### Computed mean nearest-neighbour distance and surface energy in films that contain germanium

Here I collect 9 films that contain germanium together with their mean nearest-neighbour distance and surface energy. All values come from my own PBE calculations in GPAW.

```
crystal            crystal structure    film  mean nearest-neighbour distance (Å)  surface energy (J/m²)
Si2GeN4(010)                  P2_1/m   7.5 Å                                1.723                   2.36
GeO2(001)                   P4_12_12   5.5 Å                                1.732                   1.45
LaCu2Ge2(100)                 I4/mmm   4.2 Å                                2.570                   1.19
SiGeO4(100)                     Cmmm  12.3 Å                                1.791                   0.98
PtRuSiGe(100)                   P2_1   9.6 Å                                2.499                   0.82
Si3Ge4C(11-20)                  P3m1   5.7 Å                                2.236                   0.71
SrGe2(11-20)               CdI2 type  12.5 Å                                2.786                   0.57
Li2CdSiGe2(11-20)                R3m   8.7 Å                                2.562                   0.41
Ge5Te3SeS(010)                    Cm   4.1 Å                                2.631                   0.16
```

Of the crystals in the table, Si2GeN4(010) has the highest surface energy (2.36 J/m²) and Ge5Te3SeS(010) the lowest (0.16 J/m²). If I compare two crystals from the table, the one with the higher surface energy more often than not has the smaller mean nearest-neighbour distance. I would point to LaCu2Ge2(100) and Si3Ge4C(11-20) as a case that goes against this. Although LaCu2Ge2(100) has the higher surface energy (1.19 J/m², compared with 0.71 J/m²), its mean nearest-neighbour distance (2.570 Å) is larger than that of Si3Ge4C(11-20) (2.236 Å).